Calculated values of net spin moment per atom and density of states near the Fermi level for crystals of space group Pmm2 that contain oxygen

We calculate the net spin moment per atom and density of states near the Fermi level of 6 crystals of space group Pmm2 that contain oxygen with PBE in SIESTA, and the table below gives the results. All structures have already been relaxed with PBEsol, and we use them as they are.

\begin{tabular}{lrr}
\hline
crystal & net moment per atom (μB) & DOS within 0.2 eV of the Fermi level (states/eV per atom) \\
\hline
Ba2VFeO6 & 0.397 & 0.268 \\
Ba2VCoO6 & 0.301 & 0.270 \\
LiMn2AgO4 & 0.983 & 0.347 \\
Ba2VMnO6 & 0.357 & 0.199 \\
LiMn2InO4 & 1.235 & 0.116 \\
VSn2SbO6 & 0.074 & 0.239 \\
\hline
\end{tabular}

Sorting by net spin moment per atom leaves the density of states near the Fermi level without a clear pattern. LiMn2InO4 gives the lowest density of states near the Fermi level we find in this table, 0.116 states/eV per atom, while LiMn2AgO4 gives the highest density of states near the Fermi level, 0.347 states/eV per atom.